## Calculated minimum optical phonon frequency, elastic constant C11 and volume per atom of crystals that contain tin

Using CP2K 2026.2, the minimum optical phonon frequency, elastic constant C11 and volume per atom of 16 crystals that contain tin were calculated with LDA. The results are set out in the table below.

```
crystal         structure  min. optical phonon at Γ (cm⁻¹)  C11 (GPa)  volume per atom (Å³)
Si2SnC3             I-4m2                           199.04        443                  11.6
Sc3SnB              Pm-3m                           129.61        218                  18.8
SnSe2           CdI2 type                           129.40        114                  24.7
NiSnSb       half-Heusler                           123.78        158                  20.0
Si6SnC                R3m                           104.23        197                  18.1
Sn5C3               P-43m                            85.94        152                  19.1
GeSn2C              P-4m2                            81.68        151                  20.6
Al2CdSnO6           P-3m1                            69.51        273                  11.1
SnSb2Te2Se2           R3m                            40.12         92                  28.2
RbSnAs             P6_3mc                            37.93         59                  31.4
CsSnAs             P6_3mc                            37.13         53                  33.5
GeSnBi2Te5            R3m                            26.95         69                  31.4
SnPbSeC              P3m1                            17.11        165                  24.2
SnPb3Te3Se         P4/mmm                           -38.81         93                  30.4
TiSn3S8              R-3m                           -69.48         85                  21.4
SnSiO4              F-43m                          -140.58        127                  21.5
```

- By and large, the elastic constant C11 falls as the volume per atom rises in this table, so that a larger volume per atom usually means a lower elastic constant C11.
- Not every pair fits, however. For SnSe2 and TiSn3S8 the volume per atom is 24.7 Å³ and 21.4 Å³, and the elastic constant C11 is 114 GPa and 85 GPa, so the larger volume per atom here goes with the higher elastic constant C11.
- A similar departure is seen with SnPbSeC and GeSn2C. The volume per atom of SnPbSeC is larger than that of GeSn2C, 24.2 Å³ against 20.6 Å³, but its elastic constant C11, 165 GPa, is higher than that of GeSn2C, which is 151 GPa.
- The highest elastic constant C11 in the table belongs to Si2SnC3, at 443 GPa, and the lowest to CsSnAs, at 53 GPa.
- If we separate the 3 crystals that contain silicon from the rest, we find a mean elastic constant C11 of 256 GPa for them and of 129 GPa for the others.

By convention, imaginary phonon frequencies are printed here as negative numbers. Any such value tells us that the structure is not stable in this form. These calculations cannot tell us whether every crystal listed can be made in practice, and several exist only on paper.